**Computed minimum direct gap, energy above the bulk and mean nearest-neighbour distance of sheets that contain cadmium**

The data cover 6 sheets that contain cadmium. Their minimum direct gap, energy above the bulk and mean nearest-neighbour distance were computed in VASP 6.6.1 at the PBE+D3(BJ) level.

| crystal | form | minimum direct gap (eV) | energy above the bulk (J/m²) | mean nearest-neighbour distance (Å) |
|---|---|---|---|---|
| HfCdCl6 | 2 layers | 3.744 | 0.182 | 2.4849 |
| CdIBr | 2 layers | 2.197 | 0.225 | 2.8821 |
| CdPb3O4 | single layer | 1.762 | 0.415 | 2.3072 |
| CdPbTe2 | 3 layers | 0.940 | 0.342 | 2.8975 |
| CdSbSe3 | single layer | 0.895 | 0.348 | 2.5811 |
| In2Cd2O5 | 2 layers | 0.787 | 0.372 | 2.2493 |

The minimum direct gap ranges from 0.787 eV for In2Cd2O5 to 3.744 eV for HfCdCl6. Crystals with a higher energy above the bulk mostly have a smaller minimum direct gap. This is a tendency, and exceptions occur. Against the trend, the minimum direct gap of CdPb3O4 is larger than that of CdSbSe3, at 1.762 eV against 0.895 eV. This holds although the energy above the bulk of CdPb3O4 is higher, at 0.415 J/m² against 0.348 J/m².